Computed electron mean free path at 300 K and mean nearest-neighbour distance for crystals of space group Pm-3

For 8 crystals of space group Pm-3, we calculated the electron mean free path at 300 K and mean nearest-neighbour distance. The calculations used PBEsol and were carried out in the unnamed plane-wave code.

| crystal | electron mean free path at 300 K (nm) | mean nearest-neighbour distance (Å) |
|---|---|---|
| Ta7Ir | 2.26 | 2.64 |
| AgPtMo6 | 2.68 | 2.55 |
| IrMo7 | 3.38 | 2.56 |
| IrW7 | 3.73 | 2.57 |
| CuPtMo6 | 3.82 | 2.50 |
| TiW7 | 4.91 | 2.58 |
| TaW7 | 7.93 | 2.60 |
| W7Mo | 10.95 | 2.59 |

Ta7Ir has the largest mean nearest-neighbour distance in the table. The smallest belongs to CuPtMo6. The electron mean free path at 300 K and the mean nearest-neighbour distance do not follow each other in any obvious way.